I calculated the ionisation energy, electron affinity and band gap of 15 single layers with HSE06@PBE in GPAW 26.7.0. The results are in the table. These values rest on structures relaxed with PBEsol.

| crystal | ionisation energy (eV) | electron affinity (eV) | band gap (eV) |
|---|---|---|---|
| AlHO2 | 7.0 | 1.12 | 5.918 |
| GeI2 | 6.1 | 3.32 | 2.804 |
| ZnCdF4 | 10.7 | 4.36 | 6.357 |
| BiSb3S6 | 6.2 | 4.90 | 1.253 |
| PbI2 | 6.7 | 3.54 | 3.193 |
| NbAgCl6 | 7.7 | 4.67 | 3.021 |
| CdGeCl6 | 8.7 | 4.64 | 4.038 |
| AlIn2Se3 | 6.4 | 3.64 | 2.755 |
| Bi4Te3S3 | 5.7 | 4.82 | 0.842 |
| HfSn3Se8 | 6.5 | 5.56 | 0.906 |
| ZnSnI2Br4 | 7.3 | 4.78 | 2.518 |
| ZnTeO4 | 9.6 | 5.79 | 3.794 |
| In3Se2S | 6.6 | 3.99 | 2.559 |
| As4SeS5 | 6.1 | 3.43 | 2.663 |
| BiClO | 8.0 | 4.23 | 3.788 |

On the whole, the ionisation energy is higher where the band gap is larger. An exception is GeI2: its band gap is larger than that of ZnSnI2Br4 (2.804 eV against 2.518 eV), yet its ionisation energy is lower (6.1 eV against 7.3 eV).

Likewise, the band gap of As4SeS5 is larger than that of HfSn3Se8 (2.663 eV and 0.906 eV), yet its ionisation energy is lower, with 6.1 eV for As4SeS5 and 6.5 eV for HfSn3Se8. The ionisation energy is highest for ZnCdF4 (10.7 eV) and lowest for Bi4Te3S3 (5.7 eV).